# Computed volume per atom, formation energy and band gap across crystals of space group Cccm

The table below lists the volume per atom, formation energy and band gap of 9 crystals of space group Cccm, all calculated with PBE in VASP 6.6.1.

```
crystal    volume per atom (Å³)  formation energy (eV/atom)  band gap (eV)
SrAl2S4                   24.08                     -1.4661           3.90
SrIn2S4                   26.87                     -1.0386           2.17
Y2ScInN4                  13.56                     -1.2193           0.81
YSc2AlN4                  11.77                     -1.4971           0.45
Sc2GeTe4                  29.53                     -0.7966           0.32
SrAl3Ga                   22.34                     -0.2719           0.00
SnBi2Te4                  36.08                     -0.1468           0.00
ScGeSbTe4                 31.09                     -0.3797           0.00
ScInGeTe4                 30.66                     -0.4465           0.00
```

There is a rough trend that the formation energy is higher where the volume per atom is larger. Sc2GeTe4 and SrAl3Ga go the other way. Although the volume per atom of Sc2GeTe4 (29.53 Å³) is larger than that of SrAl3Ga (22.34 Å³), the formation energy of Sc2GeTe4 (-0.7966 eV/atom) is lower than that of SrAl3Ga (-0.2719 eV/atom). In terms of volume per atom, YSc2AlN4 sits at the low end with 11.77 Å³ and SnBi2Te4 at the high end with 36.08 Å³. The mean volume per atom is 31.84 Å³ for the 4 crystals that contain tellurium and 19.72 Å³ for all other crystals in the table. PBE usually gives volumes slightly larger than measured ones, so the densities come out slightly too low.